Calculated density of states near the Fermi level, outward shift of the neighbours and defect formation energy across point defects in crystals that contain ruthenium

The table below collects the calculated density of states near the Fermi level, outward shift of the neighbours and defect formation energy of 6 point defects in crystals that contain ruthenium, obtained with LDA in Quantum ESPRESSO.

| crystal | crystal structure | defect | DOS within 0.4 eV of the Fermi level (states/eV per atom) | mean outward shift of neighbours (Å) | defect formation energy (eV) |
|---|---|---|---|---|---|
| Al4Ni2AgRu | P4/mmm | Ni vacancy (site 1 of 2), cell of 31 atoms | 0.4 | -0.010 | 1.2 |
| TiIrRu2O8 | Cmm2 | O vacancy (site 3 of 4), cell of 23 atoms | 0.6 | -0.139 | 4.3 |
| Al2Cu3Ru3 | R-3m | Ru-on-Cu antisite (next to 2 Cu and 6 Ru), cell of 32 atoms | 0.7 | 0.042 | 0.6 |
| IrRu | WC type | Ir-on-Ru antisite, cell of 36 atoms | 0.9 | 0.012 | 0.1 |
| Ru | fcc | Ru vacancy, cell of 26 atoms | 1.0 | 0.025 | 2.8 |
| LaRu2 | cubic Laves | Ru vacancy, cell of 23 atoms | 1.3 | 0.060 | 1.1 |

A larger outward shift of the neighbours is, for the most part, accompanied by a higher density of states near the Fermi level. An exception appears with the Ni vacancy in Al4Ni2AgRu and the O vacancy in TiIrRu2O8. Although the Ni vacancy in Al4Ni2AgRu has the larger outward shift of the neighbours (-0.010 Å against -0.139 Å), its density of states near the Fermi level of 0.4 states/eV per atom is lower than the 0.6 states/eV per atom of the O vacancy in TiIrRu2O8. Between the O vacancy in TiIrRu2O8 and the Ru vacancy in LaRu2 lies the full spread in outward shift of the neighbours, from -0.139 Å to 0.060 Å.